Calculations with PBE in Quantum ESPRESSO 7.5 gave electron affinity and mean nearest-neighbour distance for 13 films with (11-20) faces. The table collects the results.

```
crystal          crystal structure                    film  electron affinity (eV)  mean nearest-neighbour distance (Å)
MgCdTe2(11-20)                P3m1                   4.6 Å                     3.3                               2.7628
ZnCd2Te3(11-20)               P3m1                   6.9 Å                     3.8                               2.7335
ScTlS2(11-20)             P6_3/mmc                   7.6 Å                     2.9                               2.6145
CdHgTeS(11-20)                   –  8 Å, Te at the surface                     4.1                               2.5782
AlInSbAs(11-20)                R3m                   6.6 Å                     4.6                               2.5700
CdHgS2(11-20)                    –   8 Å, S at the surface                     4.7                               2.5082
Ti2PBr(11-20)                P-6m2                   5.0 Å                     4.2                               2.4644
Sr2NF(11-20)                  R-3m                   3.8 Å                     1.7                               2.3509
HgGeAsN(11-20)                P3m1                   5.8 Å                     4.7                               2.0583
ScGaN2(11-20)                 P3m1                   8.5 Å                     2.6                               1.9620
GaCuO2(11-20)             P6_3/mmc                   7.6 Å                     4.2                               1.8778
Al2O3(11-20)                   R3m                   7.6 Å                     3.5                               1.8062
B2PN(11-20)                   P3m1                   8.7 Å                     3.9                               1.6321
```

At 2.7628 Å, MgCdTe2(11-20) has the largest mean nearest-neighbour distance in the table. At the other end stands B2PN(11-20), with 1.6321 Å. No clear link between the electron affinity and the mean nearest-neighbour distance appears in these data.